Table of gap between filled and empty levels and maximum atomic spin moment for point defects in crystals that contain nitrogen

This table holds calculated gap between filled and empty levels and maximum atomic spin moment for 8 point defects in crystals that contain nitrogen. The method is LDA, and the program is SIESTA. Structure relaxation was done separately, with r2SCAN.

```
crystal     crystal structure                                     defect  gap between filled and empty levels (eV)  max. spin moment of an atom (μB)
Zr3Hf3N4O6                 Cm                                    11.1% V                                     0.121                               1.0
ScAl2InN4                P3m1               In vacancy, cell of 31 atoms                                     0.000                               0.6
MgCN2                P6_3/mmc                 Sb-doped, cell of 72 atoms                                     0.159                               0.5
Si3Ge3N8                   C2                 In-doped, cell of 28 atoms                                     0.000                               0.4
LiNO3                    R-3c                 Cl-doped, cell of 30 atoms                                     0.688                               0.4
Ba2ZnN2                I4/mmm           O interstitial, cell of 26 atoms                                     0.000                               0.3
ZnN6                       C2          Ag interstitial, cell of 29 atoms                                     0.152                               0.2
Si3N4                  P6_3/m  N vacancy (site 2 of 2), cell of 27 atoms                                     0.000                               0.2
```

Knowing the maximum atomic spin moment of a crystal in this table tells us little about its gap between filled and empty levels.